**Computed mean nearest-neighbour distance and density of states near the Fermi level across crystals that contain silicon**

For this exercise we computed the mean nearest-neighbour distance and density of states near the Fermi level of 9 crystals that contain silicon with PBEsol, using VASP, and collected the results in the following table.

```
crystal      structure  mean nearest-neighbour distance (Å)  DOS within 0.2 eV of the Fermi level (states/eV per atom)
WSi2            P6/mmm                                 2.51                                                        0.4
Pt3RuSi2Ge2         Pm                                 2.44                                                        0.2
Ni2RuSi6          Immm                                 2.34                                                        0.2
ZrTiSi2         Pmc2_1                                 2.53                                                        0.3
NbSi2             Fddd                                 2.54                                                        0.3
WSi2            P4/mmm                                 2.42                                                        0.6
SiSn4C3           P3m1                                 2.22                                                        0.3
TiCo2IrSi4          Pm                                 2.40                                                        0.7
SiGeSn            C2/m                                 2.47                                                        0.1
```

The mean nearest-neighbour distance and the density of states near the Fermi level do not appear to be related in any clear way for these crystals. The density of states near the Fermi level is highest for TiCo2IrSi4, at 0.7 states/eV per atom, and lowest for SiGeSn, at 0.1 states/eV per atom.